**C-axis phonon-limited electron mobility at 300 K and density for a set of crystals of space group P-4m2 that contain nitrogen**

Listed below are 9 crystals of space group P-4m2 that contain nitrogen with their c-axis phonon-limited electron mobility at 300 K and density. The values were calculated in Quantum ESPRESSO at the PBEsol level. Mobilities combine HSE06 bands (VASP) with GGA electron–phonon couplings (Quantum ESPRESSO).

```
crystal  c-axis phonon-limited electron mobility at 300 K (cm²/(V s))  density (g/cm³)
B2PN                                                            70.15             3.21
AlBN2                                                          434.77             3.39
AlB3N4                                                         512.05             3.47
GaAl3N4                                                        630.67             4.01
ScGaN2                                                         476.09             4.63
ScInN2                                                         500.00             5.28
YGaN2                                                          530.92             5.36
InBN2                                                          686.43             6.46
GaInN2                                                        2689.19             6.61
```

The calculated density was highest for GaInN2 (6.61 g/cm³) and lowest for B2PN (3.21 g/cm³). Crystals with a higher density mostly had a higher c-axis phonon-limited electron mobility at 300 K as well. The tendency did not hold for ScGaN2 and AlB3N4. ScGaN2 had a density of 4.63 g/cm³ and a c-axis phonon-limited electron mobility at 300 K of 476.09 cm²/(V s), while AlB3N4 had 3.47 g/cm³ and 512.05 cm²/(V s), so the higher density came with the lower c-axis phonon-limited electron mobility at 300 K. A mean density of 6.12 g/cm³ was found for the 3 crystals that contain indium, compared with 4.01 g/cm³ for the remaining ones.